## Computed maximum gap near the Fermi level and maximum atomic spin moment in silver-doped crystals

For 10 silver-doped crystals, the maximum gap near the Fermi level and maximum atomic spin moment were calculated with HSE06 in the unnamed code, and the results are collected in the table. The crystal structures had been relaxed with r2SCAN before these calculations.

```json
[
  {"crystal": "CaSO4", "crystal structure": "Cmcm", "defect": "Ag-doped, cell of 48 atoms", "max. gap near the Fermi level (eV)": 5.7, "max. spin moment of an atom (μB)": 0.6},
  {"crystal": "SiO2", "crystal structure": "Ibam", "defect": "Ag-doped, cell of 54 atoms", "max. gap near the Fermi level (eV)": 4.6, "max. spin moment of an atom (μB)": 0.2},
  {"crystal": "Al2CoO4", "crystal structure": "spinel", "defect": "Ag-doped, cell of 56 atoms", "max. gap near the Fermi level (eV)": 4.3, "max. spin moment of an atom (μB)": 2.6},
  {"crystal": "LaAlO3", "crystal structure": "R-3c", "defect": "Ag-doped, cell of 40 atoms", "max. gap near the Fermi level (eV)": 3.0, "max. spin moment of an atom (μB)": 0.9},
  {"crystal": "MgMoO4", "crystal structure": "C2/m", "defect": "Ag-doped, cell of 24 atoms", "max. gap near the Fermi level (eV)": 2.5, "max. spin moment of an atom (μB)": 0.6},
  {"crystal": "Cu2GeO4", "crystal structure": "I4_1/amd", "defect": "Ag-doped, cell of 28 atoms", "max. gap near the Fermi level (eV)": 2.3, "max. spin moment of an atom (μB)": 0.8},
  {"crystal": "ZnGeN2", "crystal structure": "Pna2_1", "defect": "Ag-doped, cell of 32 atoms", "max. gap near the Fermi level (eV)": 1.8, "max. spin moment of an atom (μB)": 0.3},
  {"crystal": "Mg2Zn3O5", "crystal structure": "Imm2", "defect": "Ag-doped, cell of 30 atoms", "max. gap near the Fermi level (eV)": 1.5, "max. spin moment of an atom (μB)": 0.4},
  {"crystal": "MgGeP2", "crystal structure": "I-42d", "defect": "Ag-doped, cell of 40 atoms", "max. gap near the Fermi level (eV)": 1.3, "max. spin moment of an atom (μB)": 0.1},
  {"crystal": "BiFeO3", "crystal structure": "R3c", "defect": "Ag-doped, cell of 30 atoms", "max. gap near the Fermi level (eV)": 1.2, "max. spin moment of an atom (μB)": 4.1}
]
```

The maximum gap near the Fermi level does not follow the maximum atomic spin moment in any clear way for these crystals.